**Surface energy, minimum direct gap and electron affinity of films that contain oxygen**

The table below lists the surface energy, minimum direct gap and electron affinity of 15 films that contain oxygen, calculated with r2SCAN in the unnamed code.

\begin{tabular}{lrrrrr}
\hline
crystal & crystal structure & film & surface energy (J/m²) & minimum direct gap (eV) & electron affinity (eV) \\
\hline
Mg2CdO3(10-10) & P-3m1 & 5.4 Å & 2.461 & 0.4 & 2.364 \\
BeO(101) & P4\_2/mnm & 9.3 Å & 1.839 & 6.2 & 1.259 \\
AlInO3(11-20) & R3c & 5.2 Å & 1.396 & 2.2 & 4.441 \\
GeO2(110) & rutile & 15.7 Å & 1.204 & 2.2 & 5.954 \\
ScTaO4(010) & C2/c & 10.8 Å & 1.192 & 4.3 & 2.662 \\
SrTiO3(100) & I4/mcm & 11.1 Å & 1.178 & 2.9 & 3.589 \\
ZrGeO4(010) & Cmmm & 6.7 Å & 1.007 & 2.4 & 5.380 \\
SrBi2O6(11-20) & P-31m & 5.6 Å & 0.987 & 1.4 & 6.018 \\
TiWO5(100) & Pmn2\_1 & 9.4 Å & 0.848 & 1.9 & 5.333 \\
NaNbO3(11-20) & R3c & 5.5 Å & 0.843 & 3.9 & 2.283 \\
Lu4S5O(100) & C2 & 14.7 Å & 0.711 & 3.0 & 2.920 \\
SiO2(100) & P4\_32\_12 & 7.5 Å & 0.632 & 6.5 & 1.758 \\
NbVO5(010) & Cm & 3.7 Å & 0.577 & 2.7 & 4.513 \\
BaMoO4(001) & I4\_1/a & 9.5 Å & 0.437 & 4.4 & 2.776 \\
KBrO3(11-20) & R3m & 5.9 Å & 0.190 & 5.1 & 1.816 \\
\hline
\end{tabular}

The largest minimum direct gap in the table was found for SiO2(100), at 6.5 eV. The smallest minimum direct gap was that of Mg2CdO3(10-10), at 0.4 eV. There was a general trend in the table for the minimum direct gap to be smaller when the electron affinity was larger. NbVO5(010) and Mg2CdO3(10-10) went against the tendency. The electron affinity was larger for NbVO5(010) (4.513 eV) than for Mg2CdO3(10-10) (2.364 eV), while the minimum direct gap of NbVO5(010) (2.7 eV) was larger than that of Mg2CdO3(10-10) (0.4 eV).